### Crystals that contain sulfur: calculated band gap and effective electron mass

Using VASP with PW91, I obtained band gap and effective electron mass for 10 crystals that contain sulfur. These are listed in the table. The crystal structures were relaxed beforehand with PBEsol. Measured band gaps are usually larger than those calculated with PW91.

```json
[
  {"crystal": "Pb3TeSeS (P3m1)", "band gap (eV)": 0.388, "electron mass (mₑ)": 0.1},
  {"crystal": "Cd10Te8SeS (Pm)", "band gap (eV)": 0.405, "electron mass (mₑ)": 0.1},
  {"crystal": "Pb8Te4Se3S (R-3m)", "band gap (eV)": 0.413, "electron mass (mₑ)": 0.1},
  {"crystal": "Au8SO3 (P-42m)", "band gap (eV)": 0.456, "electron mass (mₑ)": 0.6},
  {"crystal": "Pb8Te4SeS3 (R-3m)", "band gap (eV)": 0.458, "electron mass (mₑ)": 0.1},
  {"crystal": "LiAgP2S6 (C2)", "band gap (eV)": 1.212, "electron mass (mₑ)": 1.7},
  {"crystal": "Zn6Cd2SeS7 (P3m1)", "band gap (eV)": 1.398, "electron mass (mₑ)": 0.2},
  {"crystal": "ScZn2CuS4 (I-42m)", "band gap (eV)": 1.610, "electron mass (mₑ)": 0.7},
  {"crystal": "Zn2AlCuS4 (I-42m)", "band gap (eV)": 1.799, "electron mass (mₑ)": 0.2},
  {"crystal": "PbSO4 (Pmn2_1)", "band gap (eV)": 4.157, "electron mass (mₑ)": 0.8}
]
```

In most cases I see a larger effective electron mass go along with a larger band gap. An exception is Zn2AlCuS4: its band gap (1.799 eV) is larger than that of LiAgP2S6 (1.212 eV), yet its effective electron mass (0.2 mₑ) is smaller than that of LiAgP2S6 (1.7 mₑ).